We calculated the lattice parameter a, band gap, formation energy and bulk modulus of 6 crystals of space group P4/mmm that contain chlorine with PBE. The calculations were run in CP2K 2026.2, and the results are collected in the table below.

| crystal | a (Å) | band gap (eV) | formation energy (eV/atom) | bulk modulus (GPa) |
|---|---|---|---|---|
| Tl2ICl | 4.869 | 1.921 | -0.92 | 15.7 |
| CsPbICl2 | 5.775 | 1.569 | -1.44 | 18.8 |
| CsPbI2Cl | 6.482 | 1.469 | -1.31 | 16.6 |
| Cs2SnPbCl6 | 5.709 | 1.451 | -1.55 | 21.9 |
| In2ICl | 4.815 | 1.028 | -0.72 | 15.7 |
| LaSc2S4Cl | 4.821 | 0.608 | -1.98 | 56.7 |

The formation energy and the bulk modulus tend to run in opposite directions here. Where the formation energy is higher, the bulk modulus is mostly lower.